Table of bulk modulus, density and elastic constant C11 for crystals that contain silicon

Each row of the table is one of 16 crystals that contain silicon. The columns give the bulk modulus, density and elastic constant C11. All entries were obtained with SevenNet-l3i5 in SevenNet. Calculations of this kind leave open whether each crystal can be made. Some of the crystals exist only on paper.

| crystal | bulk modulus (GPa) | density (g/cm³) | C11 (GPa) |
|---|---|---|---|
| BaCa4Si3 (P4/mmm) | 37.73 | 2.6 | 62 |
| ZrSiO4 (F-43m) | 102.83 | 2.1 | 120 |
| CdSiSb2 (I-42d) | 41.45 | 5.1 | 55 |
| Ti3SiC4 (P-43m) | 164.05 | 3.6 | 196 |
| Zr3Cu3PdSi2 (P-62m) | 124.94 | 7.2 | 169 |
| ZrMo2Si2 (I4/mmm) | 178.11 | 6.8 | 197 |
| Sc2MnFeSi2 (P-4m2) | 115.14 | 4.4 | 117 |
| ZrSi7C8 (R3m) | 185.76 | 3.6 | 348 |
| CdCu2SiO4 (P-3m1) | 129.56 | 5.6 | 138 |
| ZnCoRuSi (F-43m) | 211.26 | 8.5 | 263 |
| Si3Ge (P-4m2) | 85.58 | 3.1 | 150 |
| Zr3SiC4 (P-43m) | 139.14 | 4.7 | 171 |
| Mo3SiC2 (P6_3/mmc) | 232.41 | 7.8 | 272 |
| SiGeSn2 (P3m1) | 54.17 | 5.0 | 68 |
| Si2SnC3 (P3m1) | 148.88 | 4.6 | 276 |
| Si2Ge3Pb (I-4m2) | 67.22 | 5.3 | 104 |

Where the bulk modulus is higher, the elastic constant C11 is mostly higher too. Compare ZrMo2Si2 with Si2SnC3. ZrMo2Si2 has the higher bulk modulus of the two, 178.11 GPa against 148.88 GPa. Its elastic constant C11 is still lower, 197 GPa against 276 GPa. This pair is an exception. The tendency also fails for Sc2MnFeSi2 relative to Si3Ge. Here Sc2MnFeSi2 is the crystal with the higher bulk modulus, 115.14 GPa as opposed to 85.58 GPa. Its elastic constant C11, however, is lower than that of Si3Ge, with 117 GPa as opposed to 150 GPa. The 5 crystals that contain carbon have a mean elastic constant C11 of 253 GPa. The others have a mean of 131 GPa.